# Table of lattice parameter a and elastic constant C44 for a set of crystals of space group P3m1

Calculations with PET-OMAD-S in UPET have now been completed for 10 crystals of space group P3m1, and the table presents the resulting lattice parameter a and elastic constant C44.

| crystal | a (Å) | C44 (GPa) |
|---|---|---|
| Cd3Hg3SeS5 | 4.1687 | 11.92 |
| MgCdSeS | 4.1633 | 12.46 |
| Ga2BSb3 | 4.0910 | 27.34 |
| Al2BSb2As | 3.9863 | 30.20 |
| InAg2Au | 3.0045 | 34.91 |
| AlGa3P4 | 3.8400 | 36.05 |
| TaNbSi2C4 | 3.2119 | 38.47 |
| Ga2BP3 | 3.6192 | 53.05 |
| AlB2AsP2 | 3.4482 | 53.15 |
| Zr2HfTaN4 | 3.0903 | 134.26 |

Of the crystals in the table, Cd3Hg3SeS5 has the largest lattice parameter a, at 4.1687 Å, and InAg2Au the smallest, at 3.0045 Å. The table shows a tendency for the lattice parameter a to decrease as the elastic constant C44 increases, though not without exceptions. The comparison of Ga2BP3 with InAg2Au runs against this tendency. Although the elastic constant C44 of Ga2BP3 is higher, at 53.05 GPa compared with 34.91 GPa, its lattice parameter a of 3.6192 Å is larger than the 3.0045 Å of InAg2Au. It remains outside the scope of such calculations to show whether all these crystals can be made, and some are known only on paper.